The table below lists the maximum atomic spin moment, substitution energy and maximum gap near the Fermi level of 6 point defects in crystals that contain gallium, all calculated with r2SCAN in VASP.

| crystal | crystal structure | defect | max. spin moment of an atom (μB) | substitution energy (eV) | max. gap near the Fermi level (eV) |
|---|---|---|---|---|---|
| GaHO2 | Pmn2_1 | Mg-doped, cell of 32 atoms | 0.2 | 0.478 | 4.0 |
| YGa2N3 | P3m1 | Mn-doped, cell of 24 atoms | 3.7 | 0.876 | 0.3 |
| AlGa3P4 | P-43m | Ni-doped, cell of 32 atoms | 1.3 | 1.879 | 1.1 |
| ScAl2GaN4 | Pm | Cd-doped, cell of 32 atoms | 0.1 | 4.114 | 3.2 |
| LiGaO2 | R-3m | N-doped, cell of 28 atoms | 0.5 | 5.291 | 2.9 |
| Sc3GaO6 | R-3 | Cd-doped, cell of 40 atoms | 0.1 | 8.605 | 4.5 |

A larger maximum gap near the Fermi level and a smaller maximum atomic spin moment tend to go together in these crystals, even if not every crystal fits the pattern. Look at Mg-doped GaHO2 and Cd-doped ScAl2GaN4 to see that the rule is not strict: Mg-doped GaHO2 has a larger maximum gap near the Fermi level (4.0 eV against 3.2 eV), but a larger maximum atomic spin moment (0.2 μB against 0.1 μB). The 3 crystals that contain oxygen have a mean maximum gap near the Fermi level of 3.8 eV, while the rest average 1.5 eV.